For 17 crystals of space group Cm that contain selenium, we calculated the formation energy and minimum direct gap with r2SCAN+D3(BJ), using GPAW. The results are collected in the following table. Keep in mind that the mean atomic mass comes from the chemical formula, not from the calculations.

| crystal | formation energy (eV/atom) | minimum direct gap (eV) | mean atomic mass (u) |
|---|---|---|---|
| Al6Se5S | -0.853 | 1.7 | 49 |
| Ti2Sn3Se5S5 | -0.859 | 0.7 | 67 |
| ZrSn2Se3S3 | -0.882 | 1.0 | 74 |
| WMo2Se3S3 | -0.879 | 1.5 | 79 |
| Sn2Se3S | -0.479 | 1.3 | 84 |
| In8Se5S3 | -0.702 | 1.0 | 88 |
| W2MoSe3S3 | -0.842 | 1.6 | 89 |
| In3Se2S | -0.698 | 1.0 | 89 |
| Mo3TeSe5 | -0.679 | 1.5 | 90 |
| In4TeSeS2 | -0.644 | 1.0 | 91 |
| Ga2In4TeSe5 | -0.605 | 0.7 | 93 |
| W5Se4S6 | -0.855 | 1.5 | 95 |
| In6Te2Se3S | -0.597 | 0.8 | 101 |
| W3TeSe2S3 | -0.706 | 1.2 | 104 |
| W4Se7S | -0.674 | 1.6 | 110 |
| BiSb3Te2Se4 | -0.231 | 0.7 | 115 |
| BiSb3Te5Se | -0.183 | 0.3 | 129 |

On the whole, a higher formation energy tends to come with a higher mean atomic mass. An exception: Sn2Se3S has a formation energy of -0.479 eV/atom and W3TeSe2S3 one of -0.706 eV/atom, so the formation energy of Sn2Se3S is higher. Even so, the mean atomic mass of Sn2Se3S (84 u) is lower than that of W3TeSe2S3 (104 u). Compare In3Se2S with W5Se4S6 as well: with -0.698 eV/atom against -0.855 eV/atom, In3Se2S has the higher formation energy, but with 89 u against 95 u, its mean atomic mass is lower. Compare Al6Se5S and W2MoSe3S3: with a formation energy of -0.853 eV/atom and -0.842 eV/atom, they are very close, yet the mean atomic mass is 49 u for one and 89 u for the other.